# Calculated density of states near the Fermi level, change in volume per atom and substitution energy of titanium-doped crystals

Using r2SCAN+rVV10 as implemented in the unnamed plane-wave code, we obtain the density of states near the Fermi level, change in volume per atom and substitution energy of 10 titanium-doped crystals, shown in the table.

| crystal | crystal structure | defect | DOS within 0.4 eV of the Fermi level (states/eV per atom) | change in volume (%) | substitution energy (eV) |
|---|---|---|---|---|---|
| V7Co | Im-3m | Ti-doped, cell of 32 atoms | 1.261 | 0.81 | 0.6 |
| ZrHfH4 | Imma | Ti-doped, cell of 24 atoms | 0.227 | -2.67 | 0.4 |
| Al2WMo5 | P-4m2 | Ti-doped, cell of 32 atoms | 0.399 | 0.06 | -0.7 |
| Ge2Sb2Te5 | P-3m1 | Ti-doped, cell of 36 atoms | 0.322 | -0.42 | -0.9 |
| VB2 | P6/mmm | Ti-doped, cell of 24 atoms | 0.364 | 1.16 | -1.0 |
| W2C | P-31m | Ti-doped, cell of 27 atoms | 0.492 | -0.09 | -2.0 |
| ZrTa2C3 | P-3m1 | Ti-doped, cell of 24 atoms | 0.293 | -1.72 | 0.2 |
| TaPd3 | I4/mmm | Ti-doped, cell of 36 atoms | 0.368 | -0.25 | -0.7 |
| NbMoN2 | P-6m2 | Ti-doped, cell of 36 atoms | 0.414 | -0.44 | -4.4 |
| NbCr2 | cubic Laves | Ti-doped, cell of 24 atoms | 0.815 | 1.41 | -0.3 |

Ti-doped V7Co has the highest substitution energy in the table (0.6 eV), and Ti-doped NbMoN2 has the lowest substitution energy (-4.4 eV). Across the table, the substitution energy does not follow the density of states near the Fermi level in any clear way.

The defect energies describe neutral defects, with atoms exchanged with the pure elements.